## Volume per atom and density of selected crystals that contain tin

The table below lists volume per atom and density for 10 crystals that contain tin, calculated with revPBE in VASP 6.6.1. The mean atomic mass is not a calculated result. It follows directly from the formula.

```json
[
  {"crystal": "SnTe", "structure": "CsCl type", "volume per atom (Å³)": 29.68, "density (g/cm³)": 6.89, "mean atomic mass (u)": 123},
  {"crystal": "Sn3Se", "structure": "Cu3Au type", "volume per atom (Å³)": 27.54, "density (g/cm³)": 6.56, "mean atomic mass (u)": 109},
  {"crystal": "SnO2", "structure": "rutile", "volume per atom (Å³)": 12.83, "density (g/cm³)": 6.50, "mean atomic mass (u)": 50},
  {"crystal": "SnAs", "structure": "rock salt", "volume per atom (Å³)": 24.94, "density (g/cm³)": 6.45, "mean atomic mass (u)": 97},
  {"crystal": "SnTe", "structure": "rock salt", "volume per atom (Å³)": 33.67, "density (g/cm³)": 6.07, "mean atomic mass (u)": 123},
  {"crystal": "CdCu2SnTe4", "structure": "I-42m", "volume per atom (Å³)": 32.13, "density (g/cm³)": 5.61, "mean atomic mass (u)": 109},
  {"crystal": "Sr3SnO", "structure": "Pm-3m", "volume per atom (Å³)": 28.62, "density (g/cm³)": 4.61, "mean atomic mass (u)": 80},
  {"crystal": "CsSnI3", "structure": "cubic perovskite", "volume per atom (Å³)": 52.13, "density (g/cm³)": 4.03, "mean atomic mass (u)": 126},
  {"crystal": "Sn3Se", "structure": "ReO3 type", "volume per atom (Å³)": 46.62, "density (g/cm³)": 3.87, "mean atomic mass (u)": 109},
  {"crystal": "CsSnI3", "structure": "R3m", "volume per atom (Å³)": 59.51, "density (g/cm³)": 3.53, "mean atomic mass (u)": 126}
]
```

Of all entries, SnTe (CsCl type) has the highest density, at 6.89 g/cm³. CsSnI3 (R3m) has the lowest, at 3.53 g/cm³. Crystals with a larger volume per atom tend to have a lower density, though not without exceptions. The tendency breaks for SnTe (CsCl type) and SnAs. Although the volume per atom of SnTe (CsCl type) (29.68 Å³) is larger than that of SnAs (24.94 Å³), the density of SnTe (CsCl type) (6.89 g/cm³) is higher than that of SnAs (6.45 g/cm³). Mean atomic mass: 123 u for SnTe (CsCl type), 97 u for SnAs. With density equal to mean atomic mass over volume per atom, this difference is what makes SnTe (CsCl type) denser, even though its volume per atom is larger. Mean density: 6.19 g/cm³ for the 3 crystals that contain tellurium, 5.08 g/cm³ for the remaining ones.